This table covers 9 films with (11-20) faces. For each, it gives the surface energy and mean nearest-neighbour distance, calculated with PET-OMat-S+D3(BJ) in UPET.

```
crystal         crystal structure    film  surface energy (J/m²)  mean nearest-neighbour distance (Å)
CdTe(11-20)              wurtzite   9.3 Å                  0.320                                 2.79
GaInAs2(11-20)               P3m1   4.1 Å                  0.565                                 2.48
Zn3CdS4(11-20)               P3m1   9.8 Å                  0.575                                 2.33
BaSrO2(11-20)                R-3m   9.6 Å                  1.186                                 2.52
MgSiN2(11-20)                P3m1   9.3 Å                  1.268                                 1.77
SiPbC2(11-20)                P3m1   6.8 Å                  1.330                                 1.94
LaGdO3(11-20)                P3m1   5.7 Å                  1.408                                 2.22
Gd2O3(11-20)                P-3m1   5.6 Å                  1.656                                 2.22
AlN(11-20)               wurtzite  11.0 Å                  2.733                                 1.85
```

The highest surface energy in the table belongs to AlN(11-20) (2.733 J/m²). The lowest surface energy belongs to CdTe(11-20) (0.320 J/m²). A trend links the two properties. When the mean nearest-neighbour distance is larger, the surface energy is usually lower. Compare Gd2O3(11-20) with MgSiN2(11-20). The mean nearest-neighbour distance of Gd2O3(11-20) is larger, at 2.22 Å against 1.77 Å. But its surface energy is higher, at 1.656 J/m² against 1.268 J/m².